We calculate lattice parameter a, Poisson's ratio and longitudinal speed of sound for 6 crystals with the wurtzite structure that contain nitrogen with MACE-MPA-0, running MACE 0.3.16, and list the results below.

| crystal | a (Å) | Poisson's ratio | longitudinal speed of sound (km/s) |
|---|---|---|---|
| BN | 2.54 | 0.1880 | 15.3 |
| GaN | 3.20 | 0.2304 | 7.0 |
| InN | 3.59 | 0.2997 | 5.2 |
| AcN | 4.26 | 0.3942 | 3.0 |
| PaN | 3.69 | 0.3601 | 3.7 |
| AlN | 3.13 | 0.2459 | 10.0 |

Among these crystals, AcN shows the largest lattice parameter a (4.26 Å), while BN shows the smallest (2.54 Å). Sorting the crystals by lattice parameter a gives exactly the reverse of their order by longitudinal speed of sound, without exception. The lattice parameter a climbs steadily down the group: BN 2.54 Å, AlN 3.13 Å, GaN 3.20 Å, InN 3.59 Å. Only one element differs between neighbours.